## Crystals that contain oxygen and their band gaps

For 13 crystals that contain oxygen I have computed the band gaps with PBEsol, using Elk 10.4.9. The results are collected in the table below. Note that only the mean atomic mass is not calculated here: it is determined by the formula.

| crystal | structure | mean atomic mass (u) | band gap (eV) |
|---|---|---|---|
| CdO | zinc blende | 64.20 | 0.000 |
| ZnCdO2 | P4/mmm | 52.45 | 0.000 |
| CuO | rock salt | 39.77 | 0.000 |
| SrGeO3 | cubic perovskite | 41.65 | 0.205 |
| RbLuO2 | R-3m | 73.11 | 0.536 |
| ZnO | zinc blende | 40.69 | 0.606 |
| ZrTiO4 | R-3m | 33.85 | 1.535 |
| SiO2 | fluorite | 20.03 | 1.910 |
| LaTiAlSnO6 | F-43m | 42.85 | 1.940 |
| ZrO2 | fluorite | 41.07 | 3.338 |
| ZrO2 | I4_1/amd | 41.07 | 3.889 |
| HfO2 | P2_1/c | 70.16 | 3.977 |
| Lu2O3 | P-3m1 | 79.59 | 3.989 |

The 3 crystals that contain zirconium have a mean band gap of 2.921 eV, the others one of 1.316 eV. I have looked for a pattern linking band gap and mean atomic mass in these data and found none that is clear.

Measured band gaps are usually larger than those obtained with PBEsol.